All values in this table were calculated with PBEsol, using the unnamed plane-wave code. It covers the electron mean free path at 300 K and c-axis Drude plasma energy of 10 crystals that contain gallium.

```
crystal   structure  electron mean free path at 300 K (nm)  c-axis Drude plasma energy (eV)
AlGaCo2      P4/mmm                                     40                             3.67
LaGa3Rh        I4mm                                      4                             3.94
BaGa3Pt        I4mm                                      6                             3.98
Ga3Pt2        P-3m1                                     12                             4.04
Ti2GaCu      I4/mmm                                      4                             4.09
LaGa3Pt        I4mm                                      6                             4.09
Li3Ga2         R-3m                                     13                             5.21
GaInP2         R-3m                                      3                             7.11
Ga2Cu3Ag       P3m1                                     12                             7.82
GaAg3         P-3m1                                     17                             7.86
```

No clear relation between the electron mean free path at 300 K and the c-axis Drude plasma energy was found in this table.